The table lists the minimum direct gap and ionisation energy of 7 sheets that contain antimony. All values were calculated with PBEsol+D3 in PySCF. The crystal structures were relaxed beforehand with PBE+D3(BJ). This is a different method.

```
crystal              form  minimum direct gap (eV)  ionisation energy (eV)
BiSbI6           2 layers                      2.2                    6.25
Sb2S2IBr         2 layers                      1.6                    5.69
Bi3SbTe6     single layer                      1.1                    5.24
BiSb3Te6     single layer                      0.9                    5.09
BiSb3Te2Se4      2 layers                      0.5                    5.18
Sb2TeSe2         2 layers                      0.4                    5.08
Sb2Te2Se         2 layers                      0.4                    4.82
```

A mean minimum direct gap of 0.4 eV is obtained for the 3 crystals that contain selenium. The remaining crystals give 1.5 eV. Crystals with a larger minimum direct gap mostly have a higher ionisation energy as well. This is a tendency, not a strict rule. Against this tendency, the ionisation energy of BiSb3Te6 (5.09 eV) is lower than that of BiSb3Te2Se4 (5.18 eV), although BiSb3Te6 has a larger minimum direct gap (0.9 eV against 0.5 eV).